### Crystals of three elements: Fermi velocities

Calculations with rev-vdW-DF2 in VASP 6.6.1 gave the Fermi velocities shown here. The table contains 12 crystals of three elements. Atomic positions and cells were relaxed beforehand with PBE. The mean atomic mass follows directly from the formula of each crystal.

```
crystal,structure,mean Fermi velocity (×10⁵ m/s),mean atomic mass (u)
Au2PdPt,P2/m,4.95,174
TaVRe2,P2/m,5.48,151
TiTaRe2,P2/m,5.24,150
Ta2CoMo,Heusler,3.32,129
GePb2C,P-4m2,4.14,125
GeSn2C,P-4m2,3.85,81
Mn2TeSe,P3m1,1.50,79
Li2LuIn,Heusler,3.96,76
MnFe2Co,P4mm,2.25,56
Al2CoRu,Heusler,4.80,53
AlNiCu2,Cmmm,4.78,53
Ti2CN,P4/mmm,5.86,30
```

No clear link between the Fermi velocity and the mean atomic mass appears in these data. The highest Fermi velocity in the table belongs to Ti2CN, at 5.86 ×10⁵ m/s. The lowest belongs to Mn2TeSe, at 1.50 ×10⁵ m/s.